Data on sheets that contain tungsten: mean nearest-neighbour distance and electron affinity

The table below gives the mean nearest-neighbour distance and electron affinity of 13 sheets that contain tungsten, calculated with rev-vdW-DF2 in VASP 6.6.1.

```
crystal,form,mean nearest-neighbour distance (Å),electron affinity (eV)
W2TeSe3,2 layers,2.5749,3.671
W3Se4S2,single layer,2.4688,3.797
W2Se3S,2 layers,2.4781,3.803
WMoTe2Se2,single layer,2.6024,3.841
WSe2,"turned 180°, Se over Se",2.5445,3.853
WMoTe4,single layer,2.7301,3.894
WTe2,3 layers,2.7356,3.919
WMoSe4,single layer,2.5376,3.930
WS2,"turned 180°, S over S",2.4154,4.075
Cu2WS4,single layer,2.2662,4.237
WO2,"turned 180°, O over a hollow",2.0510,5.282
WCl2O2,single layer,1.9972,6.241
CrWO6,single layer,1.7211,8.575
```

On the whole, a larger mean nearest-neighbour distance goes with a smaller electron affinity. One departure from the tendency involves WTe2 and W3Se4S2. Although WTe2 has the larger mean nearest-neighbour distance of the two, at 2.7356 Å against 2.4688 Å, its electron affinity of 3.919 eV is larger than the 3.797 eV of W3Se4S2. The mean nearest-neighbour distance ranges from 1.7211 Å for CrWO6 to 2.7356 Å for WTe2.